Crystals of space group P31m compared by Young's modulus, Debye temperature, mean nearest-neighbour distance and lattice parameter c

The Young's modulus, Debye temperature, mean nearest-neighbour distance and lattice parameter c listed here for 7 crystals of space group P31m are calculated values (r2SCAN+D3(BJ), the unnamed code).

```
crystal        Young's modulus (GPa)  elastic Debye temperature (K)  mean nearest-neighbour distance (Å)  c (Å)
Zn3Hg3TeSe3S2                   53.9                          196.7                               2.4652   6.88
Al3Ga2InP6                     124.2                          453.6                               2.3691   6.40
Al3Ga2InN6                     274.4                          678.7                               1.9159   5.17
Al3In3SbAs3P2                   90.0                          313.6                               2.4857   6.83
In6Sb2As3P                      64.9                          228.2                               2.6277   7.18
Zn3Hg3Te2Se3S                   51.8                          187.8                               2.4919   6.97
Al3Ga2InAs6                    105.9                          347.8                               2.4574   6.63
```

Of all entries, Al3Ga2InN6 reaches the highest Young's modulus, 274.4 GPa, while Zn3Hg3Te2Se3S has the lowest Young's modulus, 51.8 GPa. Sorting the table by Debye temperature also sorts it by Young's modulus, without a single exception. If the table is split, the 3 crystals that contain gallium come to a mean Young's modulus of 168.2 GPa, the rest to 65.2 GPa. The Young's modulus decreases at each step down the group: Al3Ga2InN6 274.4 GPa, Al3Ga2InP6 124.2 GPa, Al3Ga2InAs6 105.9 GPa.